# Calculated net spin moment per atom, degree of spin polarisation near the Fermi level and density of states near the Fermi level of crystals that contain iron

For 11 crystals that contain iron, the net spin moment per atom, degree of spin polarisation near the Fermi level and density of states near the Fermi level were calculated with WC, using FLEUR MaX-R8.1, and are collected in the table that follows. The structures on which these results rest had been relaxed with PBE beforehand. The mean atomic mass in the table is not a result of the calculations. It follows directly from the chemical formula.

\begin{tabular}{lrrrrr}
\hline
crystal & structure & net moment per atom (μB) & mean atomic mass (u) & degree of spin polarisation (\%) & DOS within 0.2 eV of the Fermi level (states/eV per atom) \\
\hline
Fe4Co3Ni & P4/mmm & 2.1 & 57.4 & 72 & 1.1 \\
Fe2Ni3 & I4/mmm & 1.4 & 57.6 & 48 & 0.7 \\
MnFeCo3Ni3 & P4mm & 1.5 & 58.0 & 21 & 1.1 \\
FeNi5 & P-3m1 & 0.9 & 58.2 & 73 & 1.4 \\
FeNi7 & Fm-3m & 0.9 & 58.3 & 75 & 1.2 \\
Fe3Ge & Cu3Au type & 1.6 & 60.0 & 59 & 0.8 \\
Cr3Fe3Sn2 & P-6m2 & 0.9 & 70.1 & 20 & 0.7 \\
FePd & CsCl type & 1.7 & 81.1 & 82 & 1.5 \\
Fe3Pt & Cu3Au type & 2.1 & 90.7 & 55 & 1.1 \\
Fe2Ni3Pt2 & I4/mmm & 1.1 & 96.8 & 65 & 1.3 \\
MnFePdPt & Pmmm & 1.9 & 103.1 & 56 & 1.1 \\
\hline
\end{tabular}

On the whole, crystals with a higher density of states near the Fermi level also have a higher degree of spin polarisation near the Fermi level. Consider, as a counterexample, MnFeCo3Ni3 and Fe3Ge. The density of states near the Fermi level is 1.1 states/eV per atom for MnFeCo3Ni3 and 0.8 states/eV per atom for Fe3Ge, whereas the degree of spin polarisation near the Fermi level is 21 % and 59 %, so the degree of spin polarisation near the Fermi level of MnFeCo3Ni3 is lower despite its higher density of states near the Fermi level.